### Crystals that contain bismuth: band gap, formation energy, density and volume per atom

The table lists the band gap, formation energy, density and volume per atom of 14 crystals that contain bismuth. All values were calculated with optB88-vdW in SIESTA.

```
crystal             band gap (eV)  formation energy (eV/atom)  density (g/cm³)  volume per atom (Å³)
Ge2Bi4Te5Se3 (R3m)           0.00                      -0.057             7.09                31.042
GeBiSbTe4 (Cm)               0.30                      -0.168             6.56                33.064
MnBi2Te4 (R-3m)              0.66                      -0.175             7.09                32.908
GeBi4Te7 (P-3m1)             0.46                      -0.227             7.27                34.298
Pd2Bi2TeSe (P2_1)            0.00                      -0.293             9.15                25.340
Pd4Bi4TeSe3 (R3)             0.00                      -0.313             9.11                24.697
Bi4Te3Se2S (Pm)              0.57                      -0.335             7.30                32.047
GeBiSbSe4 (Cm)               0.37                      -0.339             6.16                27.718
GaBiTeSe2 (Cm)               0.37                      -0.377             5.98                31.344
Ge2BiSb3S8 (C222)            0.00                      -0.411             4.70                24.608
GeBiSbS4 (Cm)                0.33                      -0.524             5.12                24.613
AgBiO3 (R-3)                 0.00                      -0.688             7.97                15.211
TaBi2SbF2 (P-6m2)            0.00                      -0.736            10.06                20.862
CuBiCl4 (C2/m)               0.39                      -1.072             4.66                24.612
```

In most pairs of crystals, the one with the larger volume per atom also had the higher formation energy. GeBi4Te7 and Ge2Bi4Te5Se3 did not fit this. The volume per atom of GeBi4Te7 was larger (34.298 Å³ against 31.042 Å³), but its formation energy, -0.227 eV/atom, was lower than the -0.057 eV/atom of Ge2Bi4Te5Se3. Likewise, GaBiTeSe2 had a larger volume per atom than Pd2Bi2TeSe, 31.344 Å³ compared with 25.340 Å³. Its formation energy, at -0.377 eV/atom, was nevertheless lower than the -0.293 eV/atom recorded for Pd2Bi2TeSe. At the two ends of the range of formation energy stood Ge2Bi4Te5Se3 with -0.057 eV/atom and CuBiCl4 with -1.072 eV/atom.